Calculations with LDA (VWN) in FLEUR were carried out for 12 crystals of space group I4/mmm, and the resulting Fermi velocity and density of states near the Fermi level are tabulated below. The crystal structures had been relaxed with PBEsol before these calculations were made. The mean atomic mass is not a result of the calculations but follows directly from the chemical formula.

```
crystal	mean Fermi velocity (×10⁵ m/s)	DOS within 0.2 eV of the Fermi level (states/eV per atom)	mean atomic mass (u)
InHg2	12.89	0.346	172.00
ScAu2	5.74	0.358	146.30
WAs2	5.68	0.651	111.23
VPt3	2.92	1.004	159.05
CoCu2	3.33	0.892	62.01
Zr2Ag	4.15	0.638	96.77
CoPt2	4.08	1.013	149.70
ScAg2	5.14	0.398	86.90
TiH2	2.46	0.388	16.63
Ti2Pd	4.17	0.631	67.38
ScCu2	5.01	0.388	57.35
TaGe2	7.80	0.276	108.74
```

At one end of the range lies InHg2, whose Fermi velocity of 12.89 ×10⁵ m/s is the highest in the table. At the other end lies TiH2, with 2.46 ×10⁵ m/s. If the crystals are compared pairwise, the one with the higher Fermi velocity mostly has the lower density of states near the Fermi level. If WAs2 is compared with TiH2, the tendency is seen to be reversed. The Fermi velocity of WAs2 (5.68 ×10⁵ m/s) is higher than that of TiH2 (2.46 ×10⁵ m/s), whereas its density of states near the Fermi level (0.651 states/eV per atom) is higher than that of TiH2 (0.388 states/eV per atom).